# Computed mean nearest-neighbour distance and isotopically pure lattice thermal conductivity at 300 K of crystals of space group R-3m

The table contains 10 crystals of space group R-3m together with their mean nearest-neighbour distance and isotopically pure lattice thermal conductivity at 300 K, which were calculated with PET-OMat-S+D3(BJ) in UPET 0.3.1.

<table>
<tr><th>crystal</th><th>mean nearest-neighbour distance (Å)</th><th>lattice thermal conductivity at 300 K, single isotopes (W/(m K))</th></tr>
<tr><td>Sr2AsI</td><td>3.17</td><td>2.0</td></tr>
<tr><td>Sr2IN</td><td>2.84</td><td>3.3</td></tr>
<tr><td>CdCl2</td><td>2.66</td><td>2.5</td></tr>
<tr><td>ScInN2</td><td>2.27</td><td>9.7</td></tr>
<tr><td>InAlN2</td><td>2.15</td><td>8.4</td></tr>
<tr><td>ZnSiN2</td><td>1.99</td><td>13.3</td></tr>
<tr><td>GaCuO2</td><td>1.89</td><td>22.7</td></tr>
<tr><td>AlCuO2</td><td>1.88</td><td>57.2</td></tr>
<tr><td>B6As</td><td>1.77</td><td>128.7</td></tr>
<tr><td>B6P</td><td>1.76</td><td>232.3</td></tr>
</table>

Crystals with a higher isotopically pure lattice thermal conductivity at 300 K tended to have a smaller mean nearest-neighbour distance. Sr2IN and CdCl2 went against this. With 3.3 W/(m K), Sr2IN had a higher isotopically pure lattice thermal conductivity at 300 K than CdCl2, which had 2.5 W/(m K). Even so, the mean nearest-neighbour distance of Sr2IN, 2.84 Å, was larger than that of CdCl2, 2.66 Å. Sr2AsI came out with the largest mean nearest-neighbour distance, 3.17 Å, and B6P with the smallest mean nearest-neighbour distance, 1.76 Å.